Calculated surface energy and mean nearest-neighbour distance of films that contain aluminium

Below are 9 films that contain aluminium with their surface energy and mean nearest-neighbour distance, all calculated with PET-OMat-S+D3(BJ) using UPET 0.3.1.

```
crystal          crystal structure    film  surface energy (J/m²)  mean nearest-neighbour distance (Å)
AlGaInSb3(010)                Imm2   6.7 Å                    0.6                               2.7112
Al2InSb2As(010)                 Cm   6.6 Å                    0.7                               2.5612
GaAlAs2(11-20)                 R3m   4.0 Å                    0.7                               2.4183
AlAs(11-20)               wurtzite  12.0 Å                    0.9                               2.4383
Al2AsP(11-20)                  R3m   7.9 Å                    1.0                               2.3610
LaAlO3(100)                 I4/mcm  10.8 Å                    1.6                               1.9765
Al2Ru(001)                    Fddd   8.8 Å                    2.2                               2.5459
GaAlN2(010)                     Cm   6.3 Å                    2.4                               1.8486
Li3Al2GaO6(010)               C2/m   4.3 Å                    2.5                               1.8640
```

As a tendency, the surface energy is lower where the mean nearest-neighbour distance is larger. Al2Ru(001) breaks this tendency: its mean nearest-neighbour distance is larger than that of GaAlAs2(11-20) (2.5459 Å against 2.4183 Å), yet its surface energy is higher (2.2 J/m² against 0.7 J/m²).